# Density, formation energy and mean nearest-neighbour distance of crystals that contain nickel

The table lists the density, formation energy and mean nearest-neighbour distance of 8 crystals that contain nickel, calculated with PET-OMat-S in UPET. The column of mean atomic mass is derived from the formula alone.

| crystal | structure | mean atomic mass (u) | density (g/cm³) | formation energy (eV/atom) | mean nearest-neighbour distance (Å) |
|---|---|---|---|---|---|
| Ti3Ni | Cu3Au type | 51 | 5.5 | -0.0868 | 2.79 |
| NiPtGe | Pm | 109 | 12.6 | -0.3024 | 2.41 |
| Hf2Ni3Si4 | Cmce | 72 | 8.8 | -0.7383 | 2.42 |
| NiAg2Sn | Pmmn | 98 | 9.6 | 0.0329 | 2.75 |
| NiCu | I4_1/amd | 61 | 9.1 | 0.0298 | 2.51 |
| Zr2ZnAl2Ni | C2/m | 60 | 5.9 | -0.4437 | 2.58 |
| LaNi2SiPb | I4mm | 98 | 8.5 | -0.4739 | 2.53 |
| FeNi2Pt | Cmmm | 92 | 12.3 | -0.1017 | 2.59 |

The mean atomic mass tends to be higher where the density is higher. NiCu and LaNi2SiPb go against this. NiCu has the higher density (9.1 g/cm³ against 8.5 g/cm³), yet its mean atomic mass is lower: 61 u against 98 u. LaNi2SiPb is less dense than NiCu because its atoms occupy more space (19.3 Å³ against 11.2 Å³ per atom). This outweighs the higher mean atomic mass of LaNi2SiPb.